## Calculated electron affinity, minimum direct gap and ionisation energy, films that contain titanium

The table covers 8 films that contain titanium. Their electron affinity, minimum direct gap and ionisation energy were not measured but calculated, using PBE as implemented in CP2K. The crystal structures had been relaxed with r2SCAN before these calculations.

```
crystal         crystal structure    film  electron affinity (eV)  minimum direct gap (eV)  ionisation energy (eV)
TiSiO4(100)                  C2/m   4.4 Å                   4.396                     1.68                     6.0
Zr2HfTiO8(010)               Cmmm  10.3 Å                   5.341                     1.72                     6.9
TiGeO4(010)                  Cmmm   6.5 Å                   6.004                     1.77                     7.8
MgTi2O5(001)                 Cmcm  10.0 Å                   3.943                     2.59                     6.2
ZrTiO4(100)                  Pmma   9.7 Å                   4.292                     2.67                     6.5
MgTiO3(001)                  C2/m  12.7 Å                   3.745                     2.93                     6.6
Li2TiF6(001)             P4_2/mnm   4.5 Å                   3.708                     4.82                     8.4
K2TiF6(10-10)               P-3m1  19.8 Å                   2.412                     4.93                     7.3
```

The electron affinity was largest for TiGeO4(010) and smallest for K2TiF6(10-10), with values of 6.004 eV and 2.412 eV. In most pairs of crystals, the one with the larger electron affinity had the smaller minimum direct gap. An example that did not follow was TiGeO4(010) against TiSiO4(100). The electron affinity was 6.004 eV for TiGeO4(010) and 4.396 eV for TiSiO4(100), yet the minimum direct gap of TiGeO4(010) (1.77 eV) was larger than that of TiSiO4(100) (1.68 eV). MgTiO3(001) and Li2TiF6(001) had nearly the same electron affinity (3.745 eV and 3.708 eV) but clearly different minimum direct gaps (2.93 eV and 4.82 eV).